## Calculated maximum zone-centre phonon frequency without LO shift, density and formation energy of crystals of two elements

Using SIESTA, we computed the maximum zone-centre phonon frequency without LO shift, density and formation energy of 17 crystals of two elements at the BLYP level. The results are listed in the table.

```
crystal,"max. phonon at Γ, no LO shift (cm⁻¹)",density (g/cm³),formation energy (eV/atom)
NbMo (Cmmm),221,8.95,-0.085
Ti3Ag (Cu3Au type),209,5.88,0.091
Ta3Ga (Pm-3n),208,14.06,0.000
TaC (WC type),461,13.32,-0.325
MoC (WC type),560,8.24,-0.215
Si5C3 (P-43m),660,2.73,0.149
MoP (WC type),373,6.83,-0.513
WC (WC type),569,14.87,-0.230
NbRe (Cmmm),214,13.67,-0.161
Ti3Cu (Cu3Au type),233,5.34,-0.004
MoN (WC type),447,8.55,-0.449
NbW (Cmmm),209,13.05,-0.055
Hf2Rh (I4/mcm),202,12.53,-0.608
Ta2Rh (I4/mcm),312,14.43,-0.307
CoRu (NiAs type),227,10.17,0.182
MgTi3 (Cu3Au type),288,3.79,0.138
Ti3Au (Cu3Au type),221,8.07,-0.223
```

Among the crystals considered, Si5C3 has the highest maximum zone-centre phonon frequency without LO shift (660 cm⁻¹), whereas Hf2Rh has the lowest maximum zone-centre phonon frequency without LO shift (202 cm⁻¹). Within this set, the density and the maximum zone-centre phonon frequency without LO shift show no clear relation to each other.

A mean maximum zone-centre phonon frequency without LO shift of 562 cm⁻¹ is found for the 4 crystals that contain carbon, and one of 259 cm⁻¹ for all others. The steps down the group in the series Ti3Cu 233 cm⁻¹, Ti3Ag 209 cm⁻¹, Ti3Au 221 cm⁻¹ do not produce a uniform change in the maximum zone-centre phonon frequency without LO shift.